**Calculated elastic constant C11, formation energy and density of crystals that contain zirconium**

Listed below are 9 crystals that contain zirconium together with their elastic constant C11, formation energy and density, as calculated in the unnamed code at the r2SCAN level.

| crystal | structure | C11 (GPa) | formation energy (eV/atom) | density (g/cm³) |
|---|---|---|---|---|
| ZrV2C3 | I4/mmm | 495.6 | -0.55 | 6.080 |
| ZrS2 | fluorite | 237.7 | -1.53 | 4.213 |
| ZrTa2SiC4 | P3m1 | 301.5 | -0.14 | 8.053 |
| ZrVWC2 | R3m | 436.3 | -0.47 | 9.505 |
| ZrHfO4 | I-4m2 | 354.2 | -3.73 | 6.512 |
| Ba2ZrNbO6 | P4/mmm | 332.7 | -3.34 | 6.427 |
| ZrHfSi2O8 | I-4m2 | 432.7 | -3.44 | 5.782 |
| ZrHfSiGe | P4/mmm | 187.2 | -0.72 | 7.773 |
| ZrSe | NiAs type | 171.0 | -1.46 | 7.070 |

Of the crystals listed, ZrV2C3 has the highest elastic constant C11 (495.6 GPa) and ZrSe the lowest (171.0 GPa). We find no clear pattern linking the elastic constant C11 to the density in this set. The 3 crystals that contain carbon have a mean elastic constant C11 of 411.1 GPa, the others a mean of 285.9 GPa.